The table below lists the distance to the site's neighbours and change in volume per atom of 11 point defects in crystals that contain aluminium, calculated with MACE-MPA-0 in MACE.

```
crystal     crystal structure                      defect  mean distance to neighbours (Å)  change in volume (%)
AlGa                     R-3m  Sn-doped, cell of 32 atoms                            3.005                 2.126
AlAgTe2                 I-42d                      10% Sn                            2.962                 1.666
Al3In2Sb5                 R3m                      25% Si                            2.696                −2.127
Al4RhRu3                Im-3m  Pt-doped, cell of 32 atoms                            2.645                 0.141
Al2CoIr                P4/mmm                    12.5% Au                            2.607                 2.111
AlGa2In2P5                 Cm  Se-doped, cell of 30 atoms                            2.606                 1.002
AlIn4As2P3                R3m                      25% Zn                            2.483                −4.590
Al3GaIn2N6                 Cm                    16.7% Hg                            2.256                 4.038
AlIn5N6                    R3                     8.33% O                            2.212                 0.276
HfTiAl4O10               Amm2                        5% N                            2.042                −0.045
Al2O3                     R-3                    6.25% Ge                            1.944                 1.139
```

Of the crystals in the table, Sn-doped AlGa has the largest distance to the site's neighbours at 3.005 Å, and Al2O3 with 6.25% Ge the smallest at 1.944 Å. The change in volume per atom and the distance to the site's neighbours do not appear to be related in any systematic way here.